## Minimum direct gap and electron affinity of films with (11-20) faces

The table below lists the minimum direct gap and electron affinity of 12 films with (11-20) faces, calculated with HSE06@PBE in GPAW. The starting point for these calculations was a set of structures already relaxed with PBE.

| crystal | crystal structure | film | minimum direct gap (eV) | electron affinity (eV) |
|---|---|---|---|---|
| ZnSiN2(11-20) | P3m1 | 7.7 Å | 2.5 | 3.7 |
| NaInF4(11-20) | R-3m | 3.9 Å | 7.1 | 3.3 |
| MgHgS2(11-20) | R3m | 8.3 Å | 2.6 | 4.2 |
| ZnCdSe2(11-20) | R3m | 12.6 Å | 2.1 | 4.2 |
| GaAlN2(11-20) | – | 8 Å, Ga at the surface | 3.3 | 3.3 |
| YAlO3(11-20) | R-3c | 10.6 Å | 5.7 | 2.1 |
| AlInO3(11-20) | R3c | 10.4 Å | 3.2 | 4.6 |
| ZnS(11-20) | wurtzite | 3.8 Å | 4.2 | 3.0 |
| Y2SO2(11-20) | P-3m1 | 7.6 Å | 3.8 | 1.6 |
| Mg2ZnTe2S(11-20) | P3m1 | 6.5 Å | 2.9 | 3.3 |
| B2SbAs(11-20) | R3m | 7.2 Å | 1.6 | 4.2 |
| Zn2TeSe(11-20) | R3m | 8.4 Å | 2.5 | 3.5 |

On the whole, crystals with a larger minimum direct gap tend to have a smaller electron affinity, although the trend is not without exceptions. Looking closely, AlInO3(11-20) and ZnSiN2(11-20) do not fit the pattern. The minimum direct gap is 3.2 eV for AlInO3(11-20) and 2.5 eV for ZnSiN2(11-20), while the electron affinity is 4.6 eV for AlInO3(11-20) and 3.7 eV for ZnSiN2(11-20), so the electron affinity of AlInO3(11-20) is larger. The minimum direct gap ranges from 1.6 eV for B2SbAs(11-20) up to 7.1 eV for NaInF4(11-20).